Table of bulk modulus, volume per atom and shear modulus for crystals of space group I4/mmm that contain germanium

Using MACE 0.3.16 and MACE-MPA-0, we obtained the bulk modulus, volume per atom and shear modulus of 8 crystals of space group I4/mmm that contain germanium, listed in the table that follows.

```
crystal      bulk modulus (GPa)  volume per atom (Å³)  shear modulus (GPa)
Fe12Pt2SiGe               162.0                12.396                53.83
Co2Si2Ge                  122.8                13.991                35.57
Ir2Si2Ge                  165.7                15.909                49.60
NbGe2                     158.7                16.703                87.40
TiTaGe                    153.2                17.310                43.18
Sc2Ga4FeGe2                88.2                17.483                43.04
Sc2FeGe2Sn4                65.9                21.705                 7.21
SrGe4                      49.8                23.339                 9.04
```

At the top end of the shear modulus values sits NbGe2 with 87.40 GPa. At the bottom end is Sc2FeGe2Sn4 with 7.21 GPa. Broadly, where the shear modulus is higher, the bulk modulus is higher too. NbGe2 and Ir2Si2Ge run against this pattern. NbGe2 has the higher shear modulus (87.40 GPa vs. 49.60 GPa), and still its bulk modulus, 158.7 GPa, is lower than the 165.7 GPa found for Ir2Si2Ge. TiTaGe (43.18 GPa) and Sc2Ga4FeGe2 (43.04 GPa) match closely in shear modulus. Their bulk modulus, however, is 153.2 GPa and 88.2 GPa, respectively.